## Table of density and mean nearest-neighbour distance for crystals of two elements

We calculate the density and mean nearest-neighbour distance of 16 crystals of two elements with r2SCAN, using the unnamed plane-wave code, and collect the results in the table below. The column with the mean atomic mass follows from the formula and does not depend on the calculations.

```
crystal,density (g/cm³),mean atomic mass (u),mean nearest-neighbour distance (Å)
NbRu3 (Cu3Au type),11.335,99.03,2.74
MoN (zinc blende),7.364,54.98,2.00
CrPd3 (Cu3Au type),10.464,92.81,2.75
GeO2 (Pa-3),6.720,34.88,1.92
InGe (zinc blende),5.363,93.72,2.66
Si11Pb (P3m1),3.328,43.01,2.37
Hf3Ru2 (P6_3/m),12.502,147.52,2.61
TiRh3 (Cu3Au type),10.619,89.15,2.70
GePb (NiAs type),8.794,139.91,3.00
ZrCu (CsCl type),7.402,77.39,2.83
Tl3Au (Pm-3n),12.488,202.53,3.09
TiSe2 (P4_2/nmc),5.317,68.60,2.55
Nb2C (Pnnm),7.817,65.94,2.17
MoN (rock salt),9.039,54.98,2.16
Mg5Al3 (Amm2),2.133,25.31,2.98
Nb2P3 (P-6m2),5.440,55.75,2.37
```

The density ranges from 2.133 g/cm³ for Mg5Al3 up to 12.502 g/cm³ for Hf3Ru2. As the density rises, the mean atomic mass tends to rise too.

MoN (rock salt) does not fit this tendency: its density is higher than that of InGe (9.039 g/cm³ against 5.363 g/cm³), yet its mean atomic mass is lower, 54.98 u against 93.72 u. The volume per atom decides the comparison here. It reaches 29.0 Å³ in InGe but only 10.1 Å³ in MoN (rock salt), so InGe ends up less dense even with its heavier atoms. MoN (zinc blende) and TiSe2 also break the trend: MoN (zinc blende) has the higher density (7.364 g/cm³ against 5.317 g/cm³), yet its mean atomic mass is lower (54.98 u against 68.60 u). TiSe2 has the heavier atoms but a lower density than MoN (zinc blende). The reason is the volume per atom, which is 21.4 Å³ for TiSe2 and 12.4 Å³ for MoN (zinc blende).